**Crystals that contain lithium and their calculated mean nearest-neighbour distance, effective hole mass and formation energy**

The entries in the table are the mean nearest-neighbour distance, effective hole mass and formation energy of 10 crystals that contain lithium, computed with LDA in VASP 6.6.1. The mean atomic mass is simply obtained from the formula, whereas the other values come from the calculations.

```json
[
  {"crystal": "KLi4TaO5 (P-1)", "mean nearest-neighbour distance (Å)": 1.957, "mean atomic mass (u)": 30, "hole mass (mₑ)": 1.978, "formation energy (eV/atom)": -2.61},
  {"crystal": "NaLiTa2O6 (R3)", "mean nearest-neighbour distance (Å)": 1.975, "mean atomic mass (u)": 49, "hole mass (mₑ)": 2.401, "formation energy (eV/atom)": -3.01},
  {"crystal": "LiHf2BiO6 (R3)", "mean nearest-neighbour distance (Å)": 2.068, "mean atomic mass (u)": 67, "hole mass (mₑ)": 2.109, "formation energy (eV/atom)": -3.06},
  {"crystal": "Li3Hg2SbO6 (C2/m)", "mean nearest-neighbour distance (Å)": 2.076, "mean atomic mass (u)": 53, "hole mass (mₑ)": 1.189, "formation energy (eV/atom)": -1.56},
  {"crystal": "Li5InTeN2 (P4/mmm)", "mean nearest-neighbour distance (Å)": 2.109, "mean atomic mass (u)": 34, "hole mass (mₑ)": 0.644, "formation energy (eV/atom)": -0.54},
  {"crystal": "Li3PSe2S2 (Fmm2)", "mean nearest-neighbour distance (Å)": 2.223, "mean atomic mass (u)": 34, "hole mass (mₑ)": 0.949, "formation energy (eV/atom)": -0.89},
  {"crystal": "LiICl2 (R-3m)", "mean nearest-neighbour distance (Å)": 2.315, "mean atomic mass (u)": 51, "hole mass (mₑ)": 1.168, "formation energy (eV/atom)": -0.98},
  {"crystal": "LiY3Te2S3 (P-62m)", "mean nearest-neighbour distance (Å)": 2.507, "mean atomic mass (u)": 69, "hole mass (mₑ)": 0.575, "formation energy (eV/atom)": -1.32},
  {"crystal": "NaLiZn3Te4 (F-43m)", "mean nearest-neighbour distance (Å)": 2.640, "mean atomic mass (u)": 82, "hole mass (mₑ)": 0.249, "formation energy (eV/atom)": -0.50},
  {"crystal": "K2LiBiCl6 (P4/mmm)", "mean nearest-neighbour distance (Å)": 2.690, "mean atomic mass (u)": 51, "hole mass (mₑ)": 0.183, "formation energy (eV/atom)": -1.64}
]
```

There is a general tendency in the table for the effective hole mass to be smaller when the mean nearest-neighbour distance is larger. The trend does not hold for LiICl2 and Li5InTeN2. With 2.315 Å, LiICl2 has the larger mean nearest-neighbour distance (against 2.109 Å for Li5InTeN2), but its effective hole mass is larger: 1.168 mₑ against 0.644 mₑ. The mean nearest-neighbour distance ranges from 1.957 Å for KLi4TaO5 to 2.690 Å for K2LiBiCl6.